Below you will find 7 crystals of space group R32 that contain carbon, together with their lattice parameter a and bulk modulus. These numbers were calculated using UPET and PET-OMat-S.

| crystal | a (Å) | bulk modulus (GPa) |
|---|---|---|
| LiTiC2O6 | 4.67 | 66 |
| Ta3Nb3P5C | 7.23 | 145 |
| Nb3P2C | 5.68 | 199 |
| TaNb5C6 | 6.45 | 219 |
| Ta3P2C | 5.66 | 221 |
| W3P2C | 5.47 | 266 |
| Mo3PC2 | 5.27 | 283 |

If you compare the lattice parameter a with the bulk modulus, you will not find any clear pattern here. Among the crystals in the table, 3 contain niobium. Their mean lattice parameter a is 6.45 Å, whereas the mean for the others is 5.27 Å. Of the crystals in the table, Ta3Nb3P5C has the largest lattice parameter a, at 7.23 Å, and LiTiC2O6 has the smallest, at 4.67 Å.